### Maximum zone-centre phonon frequency without LO shift, density, shear modulus and elastic constant C33 for a set of crystals that contain hafnium

MACE 0.3.16 calculations at the MACE-MPA-0 level gave the maximum zone-centre phonon frequency without LO shift, density, shear modulus and elastic constant C33 of 15 crystals that contain hafnium shown in the table.

```
crystal      structure  max. phonon at Γ, no LO shift (cm⁻¹)  density (g/cm³)  shear modulus (GPa)  C33 (GPa)
Hf2TaC2N         P-3m1                                   593             13.6               194.79        511
HfWMoC2            R3m                                   593             12.8               100.27        439
Hf3MoC2N2         P4mm                                   554             12.1               148.13        484
HfVN2             P3m1                                   511             10.4               116.36        389
HfVNi6           P-6m2                                   247             10.0                81.26        326
HfTiCrN3          I4mm                                   523              8.7                98.73        405
Hf2Si2SeS         P4mm                                   295              8.4                90.28        174
Zr2Hf2SnO10       R-3m                                   605              8.1                94.24        295
BaSrHfSnO6      P4/mmm                                   733              7.1                90.29        282
Ba2ZrHfN4         P4mm                                   683              6.7                37.32        143
Ba3ZrHfO7         I4mm                                   680              6.7                65.21        219
CaLa2HfZn4        R-3m                                   153              6.6                19.42         92
Hf4SeS7            R3m                                   324              5.9                26.59         87
Ba2HfTe4        I4/mmm                                   173              5.9                17.57         76
Zr2Hf2SnS10       R-3m                                   305              5.4                29.41         31
```

The highest shear modulus in the table is that of Hf2TaC2N, 194.79 GPa, and the lowest is that of Ba2HfTe4, 17.57 GPa. Crystals with a higher elastic constant C33 mostly also have a higher shear modulus. The trend is broken by HfVNi6 and BaSrHfSnO6. With 326 GPa, HfVNi6 has a higher elastic constant C33 than BaSrHfSnO6 with 282 GPa, but the shear modulus of HfVNi6 (81.26 GPa) is lower than that of BaSrHfSnO6 (90.29 GPa). The 3 crystals that contain carbon have a mean shear modulus of 147.73 GPa. For the others, the mean is 63.89 GPa.